### Data on density and lattice parameter a for crystals with the Heusler structure

Calculations with PET-OMat-S in UPET 0.3.1 give the density and lattice parameter a of 15 crystals with the Heusler structure, collected in the table. The mean atomic mass requires no calculation, as the formula determines it.

| crystal | density (g/cm³) | a (Å) | mean atomic mass (u) |
|---|---|---|---|
| CdRh2Sn | 10.7 | 6.463 | 109.23 |
| Mn2CdHg | 9.6 | 6.629 | 105.72 |
| GaCu2Ir | 12.2 | 5.969 | 97.26 |
| CaCdPd2 | 7.8 | 6.784 | 91.33 |
| V2RuMo | 8.9 | 6.070 | 74.73 |
| TiFe2Sn | 8.4 | 6.044 | 69.57 |
| GaCoCu2 | 8.8 | 5.784 | 63.94 |
| Li2MgPb | 5.2 | 6.787 | 61.35 |
| NaLi2Pb | 4.7 | 7.026 | 61.02 |
| CrGaCo2 | 8.5 | 5.721 | 59.90 |
| MnFe2Ge | 8.7 | 5.680 | 59.81 |
| Mn2CrSi | 7.1 | 5.613 | 47.49 |
| VMn2Al | 6.3 | 5.816 | 46.95 |
| TiFe2Si | 6.8 | 5.685 | 46.91 |
| LiMg2Zn | 2.8 | 6.614 | 30.23 |

GaCu2Ir has the highest density in the table at 12.2 g/cm³, while LiMg2Zn has the lowest at 2.8 g/cm³. Crystals with a higher density tend to have a higher mean atomic mass as well. The trend does not hold for GaCoCu2 and CaCdPd2. Although the density of GaCoCu2 is higher (8.8 g/cm³ versus 7.8 g/cm³), its mean atomic mass, 63.94 u, is lower than that of CaCdPd2, 91.33 u. Density is mean atomic mass divided by volume per atom. For CaCdPd2, the volume per atom of 19.51 Å³, against 12.10 Å³ for GaCoCu2, more than offsets its heavier atoms, making it the less dense crystal. MnFe2Ge and Li2MgPb break the trend as well: the density of MnFe2Ge is higher (8.7 g/cm³ against 5.2 g/cm³), while its mean atomic mass is lower (59.81 u against 61.35 u). Li2MgPb is the less dense of the two despite its heavier atoms, because they occupy more space: 19.54 Å³ per atom against 11.46 Å³ for MnFe2Ge. The mean density is 4.2 g/cm³ among the 3 crystals that contain lithium and 8.7 g/cm³ among the others.